For 9 crystals of space group P-4m2, density, band gap and mean nearest-neighbour distance were calculated with r2SCAN in VASP and are tabulated below. The mean atomic mass requires no calculation beyond the formula.

```
crystal   mean atomic mass (u)  density (g/cm³)  band gap (eV)  mean nearest-neighbour distance (Å)
TaAlO4                   45.32              7.7            3.5                                1.904
Ga3InP4                  55.99              4.3            1.7                                2.391
CdGeP2                   61.75              4.6            0.0                                2.410
Mg2PbP2                  63.55              4.8            0.0                                2.686
MgCd3Cu8                 72.49              8.4            0.0                                2.605
CdSnP2                   73.27              4.8            0.3                                2.544
CdPbP2                   95.39              5.9            0.0                                2.582
Ta5Pt2W                 184.84             18.0            0.0                                2.634
TaPt2W5                 186.29             19.3            0.0                                2.586
```

The mean nearest-neighbour distance is largest for Mg2PbP2, at 2.686 Å, and smallest for TaAlO4, at 1.904 Å. Crystals with a larger band gap mostly have a smaller mean nearest-neighbour distance. One departure: CdSnP2 exceeds CdGeP2 in band gap (0.3 eV against 0.0 eV), while its mean nearest-neighbour distance of 2.544 Å is larger than the 2.410 Å of CdGeP2. With only one element changing down its group, the mean nearest-neighbour distance climbs throughout: CdGeP2 2.410 Å, CdSnP2 2.544 Å, CdPbP2 2.582 Å.